### The work function and density of states near the Fermi level of films that contain titanium

For 7 films that contain titanium, we calculated the work function and density of states near the Fermi level with vdW-DF2, using SIESTA. The results are collected in the table below. The geometries used throughout were relaxed beforehand with PBE, a different method from the one used for the properties.

\begin{tabular}{lrrrr}
\hline
crystal & crystal structure & film & work function (eV) & DOS within 0.2 eV of the Fermi level (states/eV per atom) \\
\hline
TiC(110) & rock salt & 6.1 Å & 3.751 & 0.2 \\
TiVO4(010) & Cmmm & 9.9 Å & 5.761 & 0.3 \\
Ti2CN(11-20) & R-3m & 4.5 Å & 3.827 & 0.4 \\
TiNiSi2(100) & Pmn2\_1 & 7.6 Å & 4.263 & 0.5 \\
TiCo(110) & CsCl type & 8.4 Å & 3.726 & 0.8 \\
Ti2PBr(11-20) & P-6m2 & 5.1 Å & 4.360 & 0.9 \\
TiAl2CoNi2(11-20) & P3m1 & 6.2 Å & 4.348 & 0.9 \\
\hline
\end{tabular}

The density of states near the Fermi level and the work function do not appear to be related in any systematic way here.